Minimum optical phonon frequency, volume per atom and density of crystals that contain aluminium: calculated values

The minimum optical phonon frequency, volume per atom and density of 20 crystals that contain aluminium are given below. These values come from calculations with PET-MAD-S 1.6 in UPET 0.3.1.

\begin{tabular}{lrrrr}
\hline
crystal & structure & min. optical phonon at Γ (cm⁻¹) & volume per atom (Å³) & density (g/cm³) \\
\hline
Al3BN4 & Pmm2 & 233.08 & 9.22 & 3.33 \\
Sc3Al2InN6 & P4mm & -120.65 & 10.63 & 5.05 \\
AlAgMo2O8 & P2/c & 59.62 & 11.39 & 5.53 \\
AlIn3N4 & Cmmm & 65.53 & 11.55 & 7.68 \\
AlCuNF & P3m1 & -77.42 & 11.62 & 4.41 \\
LaSc4Al2N7 & I4mm & -182.22 & 11.71 & 4.77 \\
Sc3AlGa2N6 & P3m1 & 65.19 & 12.70 & 4.20 \\
Y2AlInN4 & I-4m2 & -302.10 & 12.77 & 6.11 \\
AlIr7 & Fm-3m & 71.80 & 14.10 & 20.20 \\
TiAl2Cu & P3m1 & 88.40 & 15.06 & 4.56 \\
AlCuAg2 & I-4m2 & 105.76 & 15.08 & 8.43 \\
KAlF4 & I-4m2 & -51.88 & 15.27 & 2.58 \\
Al2In4As3N3 & P3m1 & 30.45 & 19.60 & 5.51 \\
Al3SbAs2 & P2/m & -58.98 & 20.10 & 4.85 \\
Al2Ga5InP8 & Cm & 57.10 & 20.98 & 3.78 \\
LuAlIn2 & P4/mmm & 90.48 & 21.64 & 8.28 \\
Al2GaAuSb4 & Cm & 40.39 & 29.35 & 5.71 \\
Al4GaSb5 & I-4 & 70.63 & 29.43 & 4.44 \\
Al3InSb4 & Amm2 & 33.81 & 30.80 & 4.60 \\
AlGaIn2Te4 & I-42m & -32.34 & 31.19 & 5.57 \\
\hline
\end{tabular}

Of all the crystals, Al3BN4 has the highest minimum optical phonon frequency, with 233.08 cm⁻¹. At the other end stands Y2AlInN4, with -302.10 cm⁻¹. We look for a trend between the minimum optical phonon frequency and the density. This table shows none. Look at the signs of the phonon frequencies in the table. A negative value marks an imaginary frequency. Such a frequency tells us that this form of the structure is not stable.